**Crystals that contain oxygen: longitudinal speed of sound, bulk modulus and elastic constant C44**

The table lists the longitudinal speed of sound, bulk modulus and elastic constant C44 of 15 crystals that contain oxygen, calculated with r2SCAN+rVV10 in the unnamed code.

```
crystal           structure  longitudinal speed of sound (km/s)  bulk modulus (GPa)  C44 (GPa)
YAlO3      cubic perovskite                                 8.9               225.8      167.2
ZnBe3O4               I-42m                                 9.3               204.9      156.8
Sr2HfGeO6             Fm-3m                                 7.0               192.6      114.3
Al2O3                   R-3                                10.3               213.9      103.7
Sc2O3                  R-3c                                 8.9               192.8       93.8
YSc2AlO6                 R3                                 8.3               190.9       87.3
ZnO             zinc blende                                 6.0               154.2       64.7
PbSb2O6                  R3                                 4.0                58.8       50.4
Sr2CuTeO6              I4/m                                 5.9               138.6       47.3
SrBi2O6               P-31m                                 4.4                86.5       39.6
ZrTiPb2O6              P4mm                                 4.9               122.8       37.9
SrO2                 I4/mmm                                 5.8                91.6       37.7
ScAlCu2O4             P-3m1                                 7.1               167.1       27.7
Ba3BPO3            P6_3/mmc                                 4.4                50.9       24.9
CsAuO                I4/mmm                                 2.5                29.6        5.9
```

The bulk modulus ranges from 29.6 GPa for CsAuO to 225.8 GPa for YAlO3. Crystals with a higher bulk modulus mostly have a higher longitudinal speed of sound as well. YAlO3 breaks the pattern relative to ZnBe3O4. Its bulk modulus is higher (225.8 GPa against 204.9 GPa), and still its longitudinal speed of sound is lower (8.9 km/s against 9.3 km/s). The mean bulk modulus is 199.4 GPa for the 4 crystals that contain aluminium and 120.3 GPa for all others.